The table below gives calculated minimum direct gaps for 10 crystals of three elements, obtained with PBE as implemented in VASP 6.6.1. Before these calculations, all geometries had been optimised using r2SCAN. The mean atomic mass is not a calculated result. It follows directly from the chemical formula.

| crystal | structure | mean atomic mass (u) | minimum direct gap (eV) |
|---|---|---|---|
| BaWO4 | I4_1/a | 64.19 | 4.678 |
| SrWO4 | I4_1/a | 55.91 | 4.366 |
| MgCd2Te3 | Cmc2_1 | 105.32 | 1.234 |
| ZrSO | P4/nmm | 46.43 | 0.815 |
| In2Sn3O6 | I4/mmm | 61.98 | 0.318 |
| GaInP2 | Pmn2_1 | 61.62 | 0.985 |
| MgZn2O3 | I4/mmm | 33.84 | 2.731 |
| CaWO4 | I4_1/a | 47.99 | 4.020 |
| Rb2TiF6 | P-3m1 | 36.98 | 4.978 |
| KH2N | P4_2/ncm | 13.78 | 2.584 |

Of the crystals listed, In2Sn3O6 has the smallest minimum direct gap (0.318 eV) and Rb2TiF6 the largest (4.978 eV). No consistent link between minimum direct gap and mean atomic mass is apparent in these data. The 3 crystals that contain tungsten have a mean minimum direct gap of 4.355 eV. For the remaining entries the mean is 1.949 eV.